Ionisation energy and surface energy of films that contain aluminium

The table lists the ionisation energy and surface energy of 12 films that contain aluminium, all calculated with PBE in VASP 6.6.1.

```
crystal          crystal structure   film  ionisation energy (eV)  surface energy (J/m²)
MgAl2N2(11-20)                R-3m  4.5 Å                   3.821                   1.79
AlBN2(11-20)                   R3m  4.3 Å                   4.785                   1.57
ZnAlInO4(11-20)                R3m  8.2 Å                   6.051                   1.02
AlBiO3(11-20)                  R3c  8.1 Å                   5.273                   0.96
YAl2InN4(11-20)               P3m1  6.8 Å                   4.442                   0.95
Al3GaPN3(11-20)               P3m1  6.6 Å                   4.963                   0.86
AlInAsP(11-20)                 R3m  6.2 Å                   5.264                   0.59
Ba2AlSb(010)                  Amm2  5.2 Å                   2.381                   0.57
AlGaSbAs(11-20)                R3m  6.3 Å                   4.929                   0.55
AlSb(110)              zinc blende  8.8 Å                   4.860                   0.54
InAlSb2(11-20)                P3m1  9.1 Å                   4.884                   0.36
AlInS3(10-10)                  R-3  3.7 Å                   6.350                   0.11
```

The surface energy spans from 0.11 J/m² for AlInS3(10-10) to 1.79 J/m² for MgAl2N2(11-20). Across the table, the surface energy and the ionisation energy vary without a clear connection. Crystals that contain nitrogen (4 in the table) reach a mean surface energy of 1.29 J/m², compared with 0.59 J/m² for the rest.